This table holds calculated maximum atomic spin moment and maximum gap near the Fermi level for 7 point defects in crystals that contain zirconium. The method is HSE06@PBE, and the program is GPAW. The geometries come from an earlier relaxation with PBEsol, not from the method used for the values.

| crystal | crystal structure | defect | max. spin moment of an atom (μB) | max. gap near the Fermi level (eV) |
|---|---|---|---|---|
| ZrHfSi2O8 | I-4 | N-doped, cell of 24 atoms | 0.27 | 3.01 |
| Zr2SiGeO8 | I-4 | Ta-doped, cell of 24 atoms | 0.69 | 4.05 |
| CaZrTa2O8 | C2 | Mo-doped, cell of 24 atoms | 0.76 | 2.36 |
| ZrGeO4 | Cmmm | Ge vacancy, cell of 23 atoms | 0.64 | 2.56 |
| ZrO2 | Pnma | 12.5% N | 0.26 | 2.95 |
| Li8ZrO6 | R-3 | 16.7% N | 0.26 | 3.36 |
| ZrHfGe2O8 | I-4 | Ge vacancy (site 1 of 2), cell of 23 atoms | 0.43 | 3.45 |

In this table the maximum gap near the Fermi level and the maximum atomic spin moment show no clear relation. Split the table: 3 crystals contain germanium. Their mean maximum atomic spin moment is 0.59 μB, against 0.39 μB for the rest.